This table holds the calculated densities of states near the Fermi level of 13 crystals of space group C2/m. The calculations were done in CP2K 2026.2 at the rev-vdW-DF2 level. The crystal structures had been relaxed with r2SCAN before these calculations. The mean atomic mass is taken from the formula of each crystal rather than from the calculations.

```
crystal,DOS within 0.2 eV of the Fermi level (states/eV per atom),mean atomic mass (u)
WMo2,0.56,125
NbW2Mo3,0.47,125
WMo3,0.56,118
WMo5,0.58,111
Ag2Mo3,0.62,101
HfTa3C4,0.29,96
TiMo7,0.52,90
ZrTa3C4,0.30,85
Al2WMo,0.52,83
WCS,0.41,76
W2MoSi6,0.08,70
Zr3HfN4,0.31,64
ScBN2,0.11,21
```

Looking at the density of states near the Fermi level column, the values range from 0.08 states/eV per atom for W2MoSi6 up to 0.62 states/eV per atom for Ag2Mo3. Crystals with a higher mean atomic mass mostly have a higher density of states near the Fermi level as well.

This does not hold for NbW2Mo3 and Ag2Mo3. The mean atomic mass of NbW2Mo3 is higher (125 u against 101 u), but its density of states near the Fermi level of 0.47 states/eV per atom is lower than the 0.62 states/eV per atom of Ag2Mo3. The 8 crystals that contain molybdenum have a mean density of states near the Fermi level of 0.49 states/eV per atom, while the others average 0.28 states/eV per atom.